### Calculated Drude plasma energy, density of states near the Fermi level and product of resistivity and mean free path for crystals that contain cadmium

For 8 crystals that contain cadmium, we calculated the Drude plasma energy, density of states near the Fermi level and product of resistivity and mean free path with r2SCAN, using the unnamed code. The results are collected in the following table. Before these calculations, all structures were relaxed with PBEsol. The column with the mean atomic mass needs no calculation, since the formula alone determines it.

| crystal | structure | mean atomic mass (u) | Drude plasma energy (eV) | DOS within 0.2 eV of the Fermi level (states/eV per atom) | resistivity × mean free path (×10⁻¹⁶ Ω m²) |
|---|---|---|---|---|---|
| V3CdN | Pm-3m | 55.85 | 3.60 | 1.3 | 8.1 |
| ZrAlCd2 | Heusler | 85.76 | 5.41 | 0.8 | 9.2 |
| CdNi3C | Pm-3m | 60.10 | 3.57 | 0.8 | 11.5 |
| CdNi3N | Pm-3m | 60.50 | 3.58 | 0.6 | 13.6 |
| CdNi3P | Pm-3m | 63.89 | 3.73 | 0.4 | 14.9 |
| CdCuSi | P6_3/mmc | 68.01 | 8.33 | 0.4 | 8.0 |
| ZnCd | Fd-3m | 88.89 | 10.89 | 0.3 | 6.6 |
| CdCuP | P6_3/mmc | 68.98 | 4.41 | 0.3 | 18.3 |

In most cases, the crystal with the higher Drude plasma energy also has the higher mean atomic mass. An exception: V3CdN has a Drude plasma energy of 3.60 eV and CdNi3C one of 3.57 eV, so the Drude plasma energy of V3CdN is higher. Even so, the mean atomic mass of V3CdN (55.85 u) is lower than that of CdNi3C (60.10 u). If you take only the 3 crystals that contain nickel, the mean Drude plasma energy is 3.63 eV, compared with 6.53 eV for the rest. The Drude plasma energy is highest for ZnCd (10.89 eV) and lowest for CdNi3C (3.57 eV).